Using PBE in the unnamed plane-wave code, we calculated the volume per atom, formation energy and density of 12 crystals of four elements, and the results are collected in the table below. Mean atomic masses come straight from the formulae rather than from the calculations.

```
crystal      structure  volume per atom (Å³)  formation energy (eV/atom)  density (g/cm³)  mean atomic mass (u)
CdRuBiP            R3m                  22.1                      0.0386              8.5                113.36
In6Sb2As3P        P3m1                  25.1                     -0.0173              6.6                 99.02
TiCoNi3Si10        R3m                  13.9                     -0.3640              4.5                 37.58
Sn2Pb2Se3S      I4/mmm                  28.3                     -0.4898              6.8                115.10
TiWCN             P3m1                  10.3                     -0.6709             10.4                 64.43
ZnCd3SeS3         Amm2                  25.4                     -0.6745              4.7                 72.22
La3GdPt4Bi4      P-43m                  27.7                     -1.0299             10.9                182.52
Li2PbSb2O7      I4/mmm                  12.4                     -1.4646              6.4                 48.05
Al2InCuO4        P-6m2                  11.2                     -2.0782              5.5                 37.04
Sr2TiRuO6       P4/mmm                  12.2                     -2.4625              5.7                 42.02
Cs4NbPtF12       P-3m1                  21.5                     -2.6065              4.5                 58.20
KLaTi2O6          Pmm2                  12.3                     -3.0429              5.0                 36.97
```

Where the mean atomic mass is higher, the density is usually higher as well. The comparison of Cs4NbPtF12 with Al2InCuO4 goes against the trend. With 58.20 u to 37.04 u, Cs4NbPtF12 has the higher mean atomic mass, but with 4.5 g/cm³ to 5.5 g/cm³, its density is the lower of the two. The volume per atom explains why Cs4NbPtF12 falls behind Al2InCuO4 on density despite its heavier atoms. At 21.5 Å³ against 11.2 Å³, the extra room more than offsets the extra mass. PBE usually gives volumes slightly larger than measured ones, and so densities that are slightly too low. Not all of these crystals have necessarily been made, and calculations like these cannot show whether they can be. Some exist only in theory.